Results for crystals of space group P4/mmm: maximum zone-centre phonon frequency without LO shift and Young's modulus

For 10 crystals of space group P4/mmm, the maximum zone-centre phonon frequency without LO shift and Young's modulus were calculated with PBEsol, using the unnamed plane-wave code. The results are given in the table below.

\begin{tabular}{lrr}
\hline
crystal & max. phonon at Γ, no LO shift (cm⁻¹) & Young's modulus (GPa) \\
\hline
ZrHfV2N4 & 655 & 397.8 \\
Sc2InN3 & 622 & 325.9 \\
Zr2HfTiN4 & 552 & 423.7 \\
HfTiPC & 533 & 296.5 \\
LaSc2S4Br & 314 & 42.3 \\
TiCuRu2 & 268 & 222.4 \\
AgRh3 & 252 & 279.6 \\
Cu2PtW & 205 & 102.1 \\
AgIr2W & 190 & 287.1 \\
BaHfZn2 & 152 & 76.0 \\
\hline
\end{tabular}

Crystals with a higher maximum zone-centre phonon frequency without LO shift tend to have a higher Young's modulus as well. The tendency does not hold for every pair. For LaSc2S4Br, the maximum zone-centre phonon frequency without LO shift is higher than for AgIr2W (314 cm⁻¹ and 190 cm⁻¹), but the Young's modulus is lower (42.3 GPa and 287.1 GPa).